**Calculated distance to the site's neighbours and change in volume per atom for point defects in crystals that contain manganese**

This table records the calculated distance to the site's neighbours and change in volume per atom for 10 point defects in crystals that contain manganese. All calculations were done with SevenNet-l3i5 in SevenNet.

| crystal | crystal structure | defect | mean distance to neighbours (Å) | change in volume (%) |
|---|---|---|---|---|
| MnAlO3 | P-1 | N-doped, cell of 30 atoms | 1.9482 | −0.25 |
| ZrMnO3 | R3c | Ga-doped, cell of 40 atoms | 2.0771 | −0.50 |
| Mn2AlB2 | Cmmm | Fe-doped, cell of 25 atoms | 2.1290 | 0.10 |
| MnB2 | P6/mmm | Cl-doped, cell of 24 atoms | 2.2154 | 10.98 |
| MnCu2SnS4 | I-42m | Ni-doped, cell of 32 atoms | 2.2438 | −0.32 |
| MnZnS2 | P3m1 | 12.5% Cu | 2.3255 | −2.14 |
| NaLiMn2S4 | Pmm2 | 6.25% As | 2.4172 | 0.04 |
| MnFeCoNi5 | P4/mmm | Cr-doped, cell of 32 atoms | 2.4912 | −0.22 |
| MnNi3 | Cu3Au type | Cr-doped, cell of 32 atoms | 2.5049 | −0.38 |
| CsMn2P2 | I4/mmm | Te-doped, cell of 25 atoms | 2.5428 | 1.94 |

The values did not reveal any clear link between the distance to the site's neighbours and the change in volume per atom. The largest distance to the site's neighbours in the table was found for Te-doped CsMn2P2 (2.5428 Å), the smallest distance to the site's neighbours for N-doped MnAlO3 (1.9482 Å).